We computed the maximum zone-centre phonon frequency without LO shift, volume per atom, refractive index and minimum optical phonon frequency of 6 crystals that contain fluorine at the r2SCAN+D3(BJ)-ATM level in the unnamed plane-wave code, and the table gathers the values.

```
crystal,structure,"max. phonon at Γ, no LO shift (cm⁻¹)",volume per atom (Å³),long-wavelength refractive index,min. optical phonon at Γ (cm⁻¹)
CsMgF3,cubic perovskite,311,14.6,1.543,161.50
Cs2SnF6,Fm-3m,560,21.0,1.435,62.28
Ba2CuO2F,R-3m,644,21.2,1.876,51.01
KMgF3,cubic perovskite,486,12.5,1.425,164.43
NaMgF3,cubic perovskite,572,11.6,1.369,-36.96
Cs2SiF6,Fm-3m,721,19.2,1.409,68.57
```

Crystals with a higher refractive index tend to have a larger volume per atom as well, though not necessarily without exceptions. One exception is given by CsMgF3 and Cs2SnF6: the refractive index is higher for CsMgF3 (1.543) than for Cs2SnF6 (1.435), while the volume per atom is smaller for CsMgF3 (14.6 Å³) than for Cs2SnF6 (21.0 Å³). Looking at the volume per atom, the largest value belongs to Ba2CuO2F (21.2 Å³) and the smallest to NaMgF3 (11.6 Å³). The 3 crystals that contain magnesium have a mean volume per atom of 12.9 Å³, compared with 20.5 Å³ for the rest. KMgF3 (1.425) and Cs2SiF6 (1.409) match closely in refractive index. Their volume per atom, however, is 12.5 Å³ and 19.2 Å³, respectively. We list imaginary phonon frequencies as negative numbers in the table. Any negative entry therefore shows that the structure is unstable in this form.